# Point defects in crystals that contain zirconium: maximum gap near the Fermi level and maximum atomic spin moment

The maximum gap near the Fermi level and maximum atomic spin moment of 8 point defects in crystals that contain zirconium are shown below. They were computed with the unnamed plane-wave code at the r2SCAN+D3(BJ)-ATM level. Structure relaxation was done earlier, with r2SCAN.

| crystal | crystal structure | defect | max. gap near the Fermi level (eV) | max. spin moment of an atom (μB) |
|---|---|---|---|---|
| BaSrZrTiO6 | F-43m | Zr-on-Ba antisite, cell of 40 atoms | 2.811 | 0.9 |
| ZrHf3O8 | Pmm2 | Hf vacancy (site 1 of 2), cell of 23 atoms | 3.238 | 0.8 |
| ZrHf2TiO8 | I-4 | Ti vacancy, cell of 47 atoms | 2.198 | 0.8 |
| Y2Zr2O7 | Fd-3m | Zr vacancy, cell of 43 atoms | 2.154 | 0.7 |
| Sr2ZrTiO6 | I4/m | Zr-on-Sr antisite, cell of 40 atoms | 3.203 | 0.5 |
| Zr2HfTiO8 | I-42m | P-doped, cell of 24 atoms | 0.997 | 0.4 |
| ZrO2 | I4_1/amd | La-doped, cell of 54 atoms | 4.132 | 0.1 |
| ZrHfTi2O8 | Cmm2 | Bi-doped, cell of 48 atoms | 1.374 | 0.1 |

The maximum atomic spin moment does not follow the maximum gap near the Fermi level in any clear way here.